**A table of net spin moment per atom and work function for films that contain chromium**

Below are calculated values of the net spin moment per atom and work function for 11 films that contain chromium, obtained with PBE in GPAW.

```
crystal,crystal structure,film,net moment per atom (μB),work function (eV)
V3Cr2B10(11-20),–,"8 Å, Cr at the surface",0.2,5.569
NaCr2CuSe4(11-20),–,"8 Å, Cu at the surface",0.8,4.999
CrTe(10-10),NiAs type,10.7 Å,2.0,4.471
Cr3Fe2B5(001),–,"7 Å, Fe at the surface",0.4,4.750
TiCrSe2(10-10),P-3m1,9.5 Å,1.0,4.332
CrFeTe2(010),Imm2,5.7 Å,1.7,4.636
TiCrO4(010),Cmmm,9.7 Å,0.3,5.851
CrAuS2(11-20),R-3m,5.3 Å,0.8,5.084
CrCuS2(11-20),R3m,3.5 Å,0.8,4.847
CrS2(110),I-42d,9.0 Å,0.7,5.508
BaCr2As2(101),I4/mmm,7.8 Å,1.2,3.949
```

Of all the crystals listed, TiCrO4(010) has the largest work function (5.851 eV) and BaCr2As2(101) the smallest (3.949 eV). On the whole, crystals with a larger work function tend to have a smaller net spin moment per atom, although the trend is not without exceptions. A counterexample is CrAuS2(11-20), whose work function (5.084 eV) is larger than that of Cr3Fe2B5(001) (4.750 eV) but whose net spin moment per atom (0.8 μB) is larger than the value for Cr3Fe2B5(001) (0.4 μB).